Using SevenNet with SevenNet-l3i5+D3(BJ), we computed the lattice parameter a and density for a set of 6 crystals of space group Fmm2, listed in the table that follows. One column, the mean atomic mass, is simply worked out from the formula rather than calculated.

```
crystal      a (Å)  mean atomic mass (u)  density (g/cm³)
Cd2Br3Cl     8.193                    83              4.3
Cd2BrCl3     8.058                    69              3.8
Zn2AlAgS2O2  7.193                    45              4.7
Rb2KAsCl3F3  8.994                    45              3.0
KNaPdF4      6.016                    35              3.6
AlB6N7       6.705                    14              2.3
```

The density spans from 2.3 g/cm³ for AlB6N7 up to 4.7 g/cm³ for Zn2AlAgS2O2. There is a general tendency for a higher mean atomic mass to come with a higher density, with some exceptions. An exception to this trend shows up with Zn2AlAgS2O2 and Cd2BrCl3. Although Zn2AlAgS2O2 has the higher density of the two (4.7 g/cm³ against 3.8 g/cm³), its mean atomic mass is lower, at 45 u against 69 u. For Cd2BrCl3 the atoms are heavier than for Zn2AlAgS2O2, yet the density is lower. The larger volume per atom explains this: 29.8 Å³ for Cd2BrCl3 against 15.9 Å³ for Zn2AlAgS2O2.